Using PBEsol in the unnamed code, we calculated the band gaps of 9 crystals that contain iodine, and the results are listed below. The column for mean atomic mass is taken from the formula of each crystal, not from the calculations.

\begin{tabular}{lrr}
\hline
crystal & band gap (eV) & mean atomic mass (u) \\
\hline
NaIO3 (Pnma) & 3.6 & 39.58 \\
PbI2 (R-3m) & 2.2 & 153.67 \\
TlI (Cmcm) & 1.8 & 165.64 \\
PbI2 (P6\_3mc) & 2.2 & 153.67 \\
SbTeI (C2/m) & 0.7 & 125.42 \\
MgI2 (R-3m) & 3.2 & 92.70 \\
CsI (P4/mmm) & 2.2 & 129.91 \\
LuI3 (ReO3 type) & 2.2 & 138.92 \\
H2CI2 (Fmm2) & 2.6 & 53.57 \\
\hline
\end{tabular}

A larger band gap mostly comes with a lower mean atomic mass in this table, though not in every case. Counterexample: PbI2 (R-3m), band gap 2.2 eV, mean atomic mass 153.67 u, against SbTeI, band gap 0.7 eV, mean atomic mass 125.42 u. The band gap is larger for PbI2 (R-3m), the mean atomic mass higher. For band gap, the extremes are NaIO3 (3.6 eV), with the largest value, and SbTeI (0.7 eV), with the smallest value.